The table lists the longitudinal speed of sound, Young's modulus and mean nearest-neighbour distance of 9 crystals of three elements. All values were calculated with MACE-MPA-0 in MACE 0.3.16.

| crystal | structure | longitudinal speed of sound (km/s) | Young's modulus (GPa) | mean nearest-neighbour distance (Å) |
|---|---|---|---|---|
| Cs4TlCl5 | I4 | 2.3 | 14.4 | 3.31 |
| NbCrMo | P3m1 | 6.1 | 172.2 | 2.66 |
| LaCo3Ni2 | Cmmm | 4.8 | 122.3 | 2.49 |
| Sn2SO3 | R-3m | 4.6 | 86.4 | 2.21 |
| Zr4H7O | P-43m | 6.2 | 130.6 | 2.11 |
| NbOsO4 | Cmmm | 5.7 | 115.1 | 2.03 |
| TiCrC | P3m1 | 7.4 | 222.4 | 2.02 |
| Cu3AgO2 | R-3m | 3.5 | 15.0 | 1.91 |
| MgTa2O6 | C2/m | 5.0 | 129.9 | 1.90 |

Of all entries, the mean nearest-neighbour distance of Cs4TlCl5 is largest (3.31 Å). That of MgTa2O6 is smallest (1.90 Å). No clear tendency links the mean nearest-neighbour distance to the longitudinal speed of sound in these data.